### Calculated degree of spin polarisation near the Fermi level and net spin moment per atom of crystals of the CsCl type

The table lists the degree of spin polarisation near the Fermi level and net spin moment per atom of 12 crystals of the CsCl type. All values come from calculations with r2SCAN+rVV10 in VASP 6.6.1.

```
crystal  degree of spin polarisation (%)  net moment per atom (μB)
MnAg                               35.98                     2.148
FeNi                               78.00                     1.869
IrRu                               26.31                     1.150
FeRu                               64.56                     1.965
FePd                               72.86                     1.801
TiCu                               12.12                     0.472
MnRh                               67.46                     2.087
CoPt                               77.30                     1.208
CoPd                               77.43                     1.200
VPt                                47.62                     1.373
CoNi                               74.47                     1.308
CoMo                               16.88                     1.268
```

Knowing the net spin moment per atom of a crystal here says little about its degree of spin polarisation near the Fermi level. Of all entries, FeNi has the highest degree of spin polarisation near the Fermi level (78.00 %) and TiCu the lowest degree of spin polarisation near the Fermi level (12.12 %).